### Computed volume per atom, minimum optical phonon frequency and formation energy for crystals of space group P4/mmm

Listed below are the volume per atom, minimum optical phonon frequency and formation energy of 12 crystals of space group P4/mmm. All values were calculated with SevenNet-l3i5 in SevenNet.

| crystal | volume per atom (Å³) | min. optical phonon at Γ (cm⁻¹) | formation energy (eV/atom) |
|---|---|---|---|
| ZrSiGe2O6 | 12.12 | −417.0 | −1.774 |
| Mg3HfSn2O9 | 13.19 | −274.3 | −1.845 |
| Ba3TaPb2O9 | 16.16 | −224.4 | −2.173 |
| Ce2AlRuO6 | 11.67 | −151.0 | −2.477 |
| Ca2ZnCdSe4 | 24.44 | −124.2 | −1.173 |
| Zn3BN3 | 10.67 | −41.3 | −0.040 |
| K2TaSbO6 | 13.03 | 20.5 | −2.101 |
| Ca6GeSnO2 | 22.06 | 54.8 | −1.598 |
| MnZn2Cu | 13.23 | 101.3 | −0.016 |
| FeCu3 | 11.95 | 107.4 | 0.073 |
| Co7Cu | 11.01 | 115.4 | 0.050 |
| Al2CoRu | 12.69 | 136.1 | −0.662 |

The crystals with a higher formation energy mostly also have a higher minimum optical phonon frequency. Against this tendency, ZrSiGe2O6 has a higher formation energy than Ce2AlRuO6 (−1.774 eV/atom and −2.477 eV/atom) and still a lower minimum optical phonon frequency (−417.0 cm⁻¹ and −151.0 cm⁻¹). Ca2ZnCdSe4 is a further exception: its formation energy is higher than that of K2TaSbO6 (−1.173 eV/atom vs. −2.101 eV/atom), yet its minimum optical phonon frequency is lower than that of K2TaSbO6 (−124.2 cm⁻¹ vs. 20.5 cm⁻¹). The 6 crystals that contain oxygen have a mean formation energy of −1.995 eV/atom, the others one of −0.295 eV/atom.

Negative frequencies in the table denote imaginary modes, indicating that the structure is not stable in this form.